## Computed band gap, surface energy and electron affinity in films with (10-10) faces that contain arsenic

The table lists the band gap, surface energy and electron affinity of 7 films with (10-10) faces that contain arsenic, calculated with PBE in VASP.

```
crystal            crystal structure    film  band gap (eV)  surface energy (J/m²)  electron affinity (eV)
Ga6Sb3AsP2(10-10)               P31m  18.7 Å           0.18                   0.32                   4.241
B6As2PN3(10-10)                 P31m  13.4 Å           0.28                  -1.10                   3.936
InAs(10-10)                 wurtzite  15.1 Å           0.35                   0.39                   4.505
TiTl2As2S6(10-10)                P-3   5.7 Å           0.95                   0.23                   3.921
GaAs(10-10)                 wurtzite   7.0 Å           1.07                   0.47                   3.907
Al5GaAs6(10-10)                 P31m  18.2 Å           1.29                   0.65                   3.909
AlAs(10-10)                 wurtzite   7.0 Å           1.62                   0.61                   3.770
```

The surface energy ranges from -1.10 J/m² for B6As2PN3(10-10) to 0.65 J/m² for Al5GaAs6(10-10). The surface energy generally follows the band gap. A larger band gap usually comes with a higher surface energy, though not in every case. B6As2PN3(10-10) and Ga6Sb3AsP2(10-10) go against this tendency. The band gap of B6As2PN3(10-10) is larger (0.28 eV against 0.18 eV), while its surface energy is lower: -1.10 J/m² against 0.32 J/m².